This table gives calculated volume per atom and density for 7 crystals that contain sulfur. The method is PBE, and the program is ABINIT. No calculation enters the mean atomic mass, which is fixed by the formula of each crystal.

```
crystal     structure  volume per atom (Å³)  density (g/cm³)  mean atomic mass (u)
PbS         rock salt                  27.1              7.3                119.63
HgS       zinc blende                  26.9              7.2                116.33
EuS         rock salt                  22.1              6.9                 92.01
TaS2           P4/mmm                  22.7              6.0                 81.69
CdS       zinc blende                  26.0              4.6                 72.23
ZnS       zinc blende                  20.2              4.0                 48.72
Li2S     antifluorite                  15.3              1.7                 15.31
```

Every crystal holds the same place in the ranking by density as in the ranking by mean atomic mass. The density grows step by step along ZnS 4.0 g/cm³, CdS 4.6 g/cm³, HgS 7.2 g/cm³, where a single element moves down its group. PbS has the highest density in the table, 7.3 g/cm³, and Li2S has the lowest, at 1.7 g/cm³.